Calculated formation energy, elastic constant C33 and Young's modulus for crystals that contain zirconium

We calculated the formation energy, elastic constant C33 and Young's modulus for 13 crystals that contain zirconium, using SevenNet-0 in SevenNet, and collected the results in the table that follows. The mean atomic mass isn't a result of the calculations. It follows directly from the formula.

| crystal | formation energy (eV/atom) | mean atomic mass (u) | C33 (GPa) | Young's modulus (GPa) |
|---|---|---|---|---|
| ZrHf3W2N6 (R3) | -1.02 | 90 | 584.5 | 272.84 |
| ZrHfN2 (P4/mmm) | -1.75 | 74 | 476.2 | 263.62 |
| ZrHfNbN3 (P3m1) | -1.49 | 67 | 354.4 | 230.98 |
| Ca2ZrTiO6 (P4/mmm) | -3.09 | 32 | 330.4 | 222.86 |
| ZrSi5C6 (P3m1) | -0.20 | 25 | 390.9 | 193.28 |
| ZrHf2CN (R3m) | -1.14 | 95 | 252.1 | 151.12 |
| Zr3Co3Si2Ge (P-62m) | -0.75 | 64 | 201.9 | 145.23 |
| ZrMoCN (R3m) | -0.78 | 53 | 298.5 | 134.81 |
| ZrHfNi6B (P4mm) | -0.49 | 70 | 229.7 | 128.96 |
| Zr4HfC2O3 (R-3m) | -1.86 | 62 | 235.7 | 121.16 |
| Zr4ZnGeC2 (P-6m2) | -0.71 | 66 | 148.7 | 114.53 |
| ZrHfGe2 (P4/mmm) | -0.67 | 104 | 228.1 | 84.65 |
| Zr3Ni2RuSi3 (P3m1) | -0.51 | 64 | 157.3 | 68.43 |

The Young's modulus and the elastic constant C33 go the same way on the whole, in that the higher the one, the higher the other, as a rule rather than without fail. The tendency does not hold for every pair. Zr3Co3Si2Ge has the higher Young's modulus (145.23 GPa against 121.16 GPa for Zr4HfC2O3), yet its elastic constant C33 of 201.9 GPa is lower than that of Zr4HfC2O3, at 235.7 GPa.